# Crystals that contain zinc: effective electron mass and minimum direct gap

This file holds effective electron mass and minimum direct gap for 13 crystals that contain zinc. The values come from r2SCAN calculations run in VASP 6.6.1. The structures used here come from an earlier relaxation with PBE. Unlike the other values, the mean atomic mass does not come from the calculations. It is fixed by the formula.

```
crystal     structure  electron mass (mₑ)  mean atomic mass (u)  minimum direct gap (eV)
HfZn2SnO6          R3                 0.3                 52.40                    3.103
Zn3CdTe2S2      P-4m2                 0.1                 78.48                    1.268
Zn3PbS4           R3m                 0.7                 66.45                    1.515
Mg2Zn3O5        I-4m2                 0.3                 32.47                    2.010
Zn4PbS5         I-4m2                 0.8                 62.90                    2.001
HfZnF6          Fm-3m                 0.6                 44.73                    7.483
Zn4CdS5         I-4m2                 0.2                 53.42                    2.198
MgZn3CdS5         R3m                 0.2                 49.32                    2.081
Zn4CdS5           R3m                 0.2                 53.42                    2.006
Zn4CdTe5        I-4m2                 0.1                101.19                    1.443
Zn4Te3Se          R3m                 0.1                 90.41                    1.069
ZnPbTeSe          R3m                 0.2                119.79                    1.293
Zn4HgS5           R3m                 0.2                 62.24                    1.246
```

Sorting by mean atomic mass roughly reverses the order by minimum direct gap. Crystals with a higher mean atomic mass mostly have a smaller minimum direct gap. Compare HfZn2SnO6 and Mg2Zn3O5. HfZn2SnO6 has the higher mean atomic mass, 52.40 u against 32.47 u. But its minimum direct gap is larger, 3.103 eV against 2.010 eV. HfZnF6 has the largest minimum direct gap in the table, 7.483 eV. Zn4Te3Se has the smallest minimum direct gap, 1.069 eV.